Point defects in crystals that contain zirconium, calculated maximum atomic spin moment and maximum gap near the Fermi level

This table holds calculated maximum atomic spin moment and maximum gap near the Fermi level for 9 point defects in crystals that contain zirconium. The method was HSE06, and the program was the unnamed code. Before these calculations, the geometries were relaxed with r2SCAN.

```
crystal      crystal structure                                      defect  max. spin moment of an atom (μB)  max. gap near the Fermi level (eV)
ZrHf2Ni4Sb4              I-42m                  Co-doped, cell of 44 atoms                              1.25                                 0.8
Zr3Hf3N4O6                  Cm  Zr vacancy (site 3 of 3), cell of 31 atoms                              1.16                                 1.7
Ba4Zr3SnO12             P4/mmm  Zr vacancy (site 1 of 2), cell of 39 atoms                              0.64                                 2.3
ZrHf3O8                   Pmm2  Hf vacancy (site 1 of 2), cell of 23 atoms                              0.79                                 3.0
ZrO2                    Pca2_1                                      25% Cd                              0.73                                 3.1
Zr3TiO8                  P-43m                                     6.25% N                              0.55                                 3.7
Ba4Zr3O10               I4/mmm                  Cs-doped, cell of 34 atoms                              0.47                                 3.8
Ba2ZrO4                 I4/mmm                  Cs-doped, cell of 35 atoms                              0.49                                 4.2
ZrSiO4                  I4_1/a                   B-doped, cell of 60 atoms                              0.19                                 4.8
```

In most cases, where the maximum gap near the Fermi level is larger, the maximum atomic spin moment is smaller. The Hf vacancy in ZrHf3O8 goes against this. Its maximum gap near the Fermi level is larger than that of the Zr vacancy in Ba4Zr3SnO12 (3.0 eV against 2.3 eV). Yet its maximum atomic spin moment is larger (0.79 μB against 0.64 μB).

Mean maximum gap near the Fermi level: 1.8 eV for the 3 crystals that contain hafnium, 3.6 eV for the others. Of all entries, B-doped ZrSiO4 shows the largest maximum gap near the Fermi level, 4.8 eV. At the other end is Co-doped ZrHf2Ni4Sb4, with 0.8 eV.